For 14 crystals of space group Pmm2 that contain oxygen, the band gaps were calculated with r2SCAN+rVV10 using VASP, and the results are collected in the table below. Structural relaxation was done beforehand, with PBE. The mean atomic mass is not a result of the calculations. It follows directly from the chemical formula.

```
crystal     band gap (eV)  mean atomic mass (u)
BaSrZr2O6           3.709                  50.3
Ba3ZrTi2O9          2.504                  49.5
Zr2TeO3             0.590                  59.7
Ba2ScNbO6           1.688                  50.9
BaCaHf2O6           4.122                  63.0
Ba2TiSnO6           2.203                  53.7
Ba2ZrTiO6           2.724                  51.0
Ba2HfTiO6           2.745                  59.7
ZrSnPb2O6           2.689                  72.0
HfSnPb2O6           2.800                  80.8
ZrTiPb2O6           2.750                  64.9
Zr3HfO8             4.651                  48.3
KZr2BiO6            3.681                  52.7
Sr2ZrTiO6           2.902                  41.0
```

For this set of crystals, the mean atomic mass neither rises nor falls consistently with the band gap. The mean band gap is 3.579 eV among the 4 crystals that contain hafnium and 2.544 eV among the remainder.